Films with (100) faces that contain antimony compared by work function and density of states near the Fermi level

The table lists work function and density of states near the Fermi level for 8 films with (100) faces that contain antimony, calculated at the r2SCAN level with the unnamed plane-wave code. All crystal structures had been relaxed with PBE prior to these calculations.

| crystal | crystal structure | film | work function (eV) | DOS within 0.2 eV of the Fermi level (states/eV per atom) |
|---|---|---|---|---|
| Mn4Al2BiSb(100) | – | 10 Å, Bi at the surface | 4.1 | 0.62 |
| La4BiSb(100) | I4mm | 9.4 Å | 2.8 | 1.29 |
| Mn2AlSb(100) | P2_1 | 14.8 Å | 4.3 | 0.56 |
| Mn4Al2PbSb(100) | – | 10 Å, Pb at the surface | 4.2 | 0.60 |
| InPd2Sb(100) | Pmma | 10.5 Å | 4.4 | 0.31 |
| Ru2SbP(100) | Pmn2_1 | 6.3 Å | 4.9 | 0.49 |
| Cu3SbSe4(100) | I-42m | 14.3 Å | 5.2 | 0.54 |
| Mn4Al2SbAs(100) | – | 10 Å, As at the surface | 4.2 | 0.60 |

Where the work function is larger, the density of states near the Fermi level is usually lower. The trend does not hold for Cu3SbSe4(100) and InPd2Sb(100): with a larger work function (5.2 eV against 4.4 eV), Cu3SbSe4(100) has a higher density of states near the Fermi level (0.54 states/eV per atom against 0.31 states/eV per atom).